Work function and density of states near the Fermi level of films with (001) faces

Below are work function and density of states near the Fermi level for 11 films with (001) faces. The values come from vdW-DF calculations run in SIESTA. The crystal structures were relaxed beforehand with PBEsol.

| crystal | crystal structure | film | work function (eV) | DOS within 0.2 eV of the Fermi level (states/eV per atom) |
|---|---|---|---|---|
| Nb2W(001) | – | 10 Å, Nb at the surface | 3.13 | 1.325 |
| TaNbW(001) | – | 10 Å, Ta at the surface | 3.27 | 1.135 |
| CoCuTe4(001) | P2_1/c | 9.5 Å | 4.62 | 0.659 |
| Ir3Ru2(001) | – | 10 Å, Ru at the surface | 4.78 | 1.190 |
| TiN(001) | rock salt | 16.8 Å | 2.80 | 0.421 |
| Ir(001) | – | 10 Å, Ir at the surface | 5.12 | 1.031 |
| Ni2Pd(001) | C2/c | 4.2 Å | 5.02 | 1.816 |
| NbWSi(001) | – | 10 Å, Si at the surface | 4.60 | 0.599 |
| Pt2Ir3(001) | – | 10 Å, Pt at the surface | 5.42 | 1.158 |
| PdSi(001) | Pmmn | 15.0 Å | 4.06 | 0.178 |
| NbWMo(001) | – | 10 Å, Mo at the surface | 3.38 | 1.489 |

The density of states near the Fermi level ranges from 0.178 states/eV per atom for PdSi(001) to 1.816 states/eV per atom for Ni2Pd(001). Sorting by work function does not bring out any clear order in density of states near the Fermi level. Nearly equal work function (5.12 eV for Ir(001), 5.02 eV for Ni2Pd(001)) comes here with clearly different density of states near the Fermi level, 1.031 states/eV per atom against 1.816 states/eV per atom.